The minimum direct gap and electron affinity of films with (001) faces

The minimum direct gap and electron affinity of 10 films with (001) faces are given in the table below. None of these values is measured: each was calculated with HSE06@PBE in GPAW. The geometries come from an earlier relaxation with PBE.

```
crystal         crystal structure                    film  minimum direct gap (eV)  electron affinity (eV)
RuP4(001)                     P-1                  18.8 Å                    1.198                     4.3
ZnO(001)                rock salt                   4.3 Å                    3.540                     4.2
Ag2CO3(001)                P2_1/m                   5.0 Å                    3.218                     4.0
Si2SO3(001)                     –   7 Å, S at the surface                    4.163                     3.8
Si2SeO3(001)                    –  7 Å, Se at the surface                    3.583                     3.6
Si2Ge(001)                   C2/m        11.5 Å, H-capped                    1.764                     3.3
PbF2(001)                    Pnma                   3.9 Å                    5.784                     2.2
Sr2ZrHfO6(001)             P2_1/c                   5.9 Å                    4.705                     1.5
KClO4(001)                      –   7 Å, O at the surface                    7.421                     1.4
Li2CO3(001)                  C2/c                   5.8 Å                    6.807                     0.8
```

RuP4(001) comes out with the largest electron affinity in the table, 4.3 eV, whilst Li2CO3(001) has the smallest electron affinity, 0.8 eV. Broadly speaking, the minimum direct gap falls as the electron affinity rises, though there are some exceptions. ZnO(001) and Si2Ge(001) are a case where the tendency fails, since ZnO(001) has the larger electron affinity (4.2 eV compared with 3.3 eV) but a minimum direct gap that is larger (3.540 eV compared with 1.764 eV).